The table lists the mean nearest-neighbour distance and effective hole mass of 12 crystals that contain yttrium. All values were calculated with r2SCAN in the unnamed code.

```
crystal     structure  mean nearest-neighbour distance (Å)  hole mass (mₑ)
YGaBN3           P3m1                                1.814            0.60
LuYAl2O6         Pmma                                1.950            1.06
YGa2InN4           Cm                                2.094            0.58
YSc3AlGaN6         C2                                2.100            0.50
Y3Ga2InN6          Cm                                2.198            0.66
YSc4AlN6         C2/m                                2.207            0.39
YSc4N5           Immm                                2.249            0.36
Y3Sc4N7          C2/m                                2.266            0.37
Lu2YAlN4          R3m                                2.290            0.39
YScInN3          P3m1                                2.319            0.62
Y2ScInN4          R3m                                2.349            0.45
YCuSeO         P4/nmm                                2.368            0.66
```

The largest mean nearest-neighbour distance belongs to YCuSeO (2.368 Å). The smallest mean nearest-neighbour distance belongs to YGaBN3 (1.814 Å). The mean nearest-neighbour distance does not follow the effective hole mass in any clear way in these data.